## Band gap and elastic constant C44 of crystals that contain aluminium

CP2K calculations with LDA gave the band gap and elastic constant C44 of the 8 crystals that contain aluminium in the table.

```
crystal,structure,band gap (eV),C44 (GPa)
LaAlO3,cubic perovskite,3.263,177.30
ScAlIn2O6,P-6m2,2.258,85.42
AlP,zinc blende,1.458,64.01
AlInS3,R32,1.440,33.19
Al3AsP2,I-4m2,1.405,60.70
Al4Bi2SbAs,P-42m,0.568,39.52
Al4SbAsP2,P-42m,0.550,54.00
AlInAs2,R3m,0.549,30.17
```

In this table, a higher elastic constant C44 usually comes with a larger band gap. The tendency fails for Al4SbAsP2 compared with AlInS3. Its elastic constant C44 is higher (54.00 GPa against 33.19 GPa), but its band gap is smaller (0.550 eV against 1.440 eV). If the table is split, the 4 crystals that contain arsenic come to a mean band gap of 0.768 eV, the rest to 2.105 eV. No crystal in the table exceeds LaAlO3 in band gap (3.263 eV), and none falls below AlInAs2 (0.549 eV).